The table below gives the Fermi velocity and density of states near the Fermi level of 10 crystals of the CdI2 type, calculated with PBE in FLEUR MaX-R8.1. Keep in mind that the structures were not relaxed with the same method: the relaxation was done with PBEsol. Do not confuse the mean atomic mass with the calculated values. It is taken from the formula.

<table>
<tr><th>crystal</th><th>mean Fermi velocity (×10⁵ m/s)</th><th>DOS within 0.2 eV of the Fermi level (states/eV per atom)</th><th>mean atomic mass (u)</th></tr>
<tr><td>MgAl2</td><td>11.577</td><td>0.4</td><td>26</td></tr>
<tr><td>ZnAl2</td><td>12.825</td><td>0.3</td><td>40</td></tr>
<tr><td>Al2Mo</td><td>4.282</td><td>0.6</td><td>50</td></tr>
<tr><td>FeCo2</td><td>3.045</td><td>1.0</td><td>58</td></tr>
<tr><td>Co2Cu</td><td>3.836</td><td>0.7</td><td>60</td></tr>
<tr><td>Nb2C</td><td>3.009</td><td>0.5</td><td>66</td></tr>
<tr><td>Nb2Si</td><td>5.748</td><td>0.5</td><td>71</td></tr>
<tr><td>Al2Re</td><td>8.060</td><td>0.2</td><td>80</td></tr>
<tr><td>Nb2Ge</td><td>5.033</td><td>0.6</td><td>86</td></tr>
<tr><td>Co2Ir</td><td>3.209</td><td>1.3</td><td>103</td></tr>
</table>

The highest density of states near the Fermi level in the table belongs to Co2Ir, at 1.3 states/eV per atom, and the lowest to Al2Re, at 0.2 states/eV per atom. In most cases, going to a crystal with a higher Fermi velocity brings a lower density of states near the Fermi level. A counterexample is Co2Cu, which has a higher Fermi velocity than Nb2C (3.836 ×10⁵ m/s against 3.009 ×10⁵ m/s) and still a density of states near the Fermi level that is higher (0.7 states/eV per atom against 0.5 states/eV per atom).